Table of formation energy, band gap and mean nearest-neighbour distance for crystals that contain indium

This table covers 9 crystals that contain indium. For each crystal it gives the formation energy, band gap and mean nearest-neighbour distance. The values come from calculations with r2SCAN, run in VASP 6.6.1.

```
crystal	structure	formation energy (eV/atom)	band gap (eV)	mean nearest-neighbour distance (Å)
In6Te2SeS12	I4/m	-0.49	1.8	2.52
ZnIn2TeSe3	Cm	-0.68	1.1	2.54
In2CdSnAsP3	Cm	-0.27	0.7	2.55
Ga4InAs5	I-4m2	-0.43	0.6	2.48
AlGaIn2Sb4	I-42m	-0.23	0.5	2.72
TaNb2In	P2/m	0.19	0.0	2.79
AlIn2AsN2	I-4m2	-0.40	0.0	2.15
InTlCu2Se4	I-4	-0.43	0.0	2.48
RbIn6Ni4	P-6m2	-0.07	0.0	2.69
```

The largest mean nearest-neighbour distance belongs to TaNb2In. The smallest mean nearest-neighbour distance belongs to AlIn2AsN2. In most cases, the crystal with the higher formation energy also has the larger mean nearest-neighbour distance. AlIn2AsN2 and ZnIn2TeSe3 form an exception. AlIn2AsN2 has the higher formation energy of the two, with −0.40 eV/atom against −0.68 eV/atom. Its mean nearest-neighbour distance, however, is smaller, with 2.15 Å against 2.54 Å.